Ionisation energy, minimum direct gap and electron affinity for a set of films that contain oxygen

The table lists the ionisation energy, minimum direct gap and electron affinity of 6 films that contain oxygen, all calculated with vdW-DF in SIESTA 5.4.2. The calculations used structures previously relaxed with r2SCAN.

```
crystal	crystal structure	film	ionisation energy (eV)	minimum direct gap (eV)	electron affinity (eV)
ScInO3(11-20)	R3c	5.4 Å	6.492	2.0	4.5
GeSnO4(010)	Cmmm	10.0 Å	7.202	1.0	6.2
YAsO4(001)	I4_1/a	8.4 Å	7.241	3.9	3.4
Cu2O(311)	Pn-3m	5.1 Å	5.285	0.8	4.5
Ta2O5(010)	Cmmm	6.5 Å	5.563	3.0	3.6
GeO2(001)	P4_12_12	7.2 Å	8.005	2.4	5.7
```

Crystals with a larger minimum direct gap mostly had a smaller electron affinity. GeO2(001) and Cu2O(311) went against this. With a minimum direct gap of 2.4 eV, GeO2(001) exceeded Cu2O(311), at 0.8 eV, yet the electron affinity of GeO2(001) was 5.7 eV and thus larger than the 4.5 eV of Cu2O(311). No crystal in the table had a minimum direct gap above that of YAsO4(001), which was 3.9 eV, or below that of Cu2O(311), which was 0.8 eV.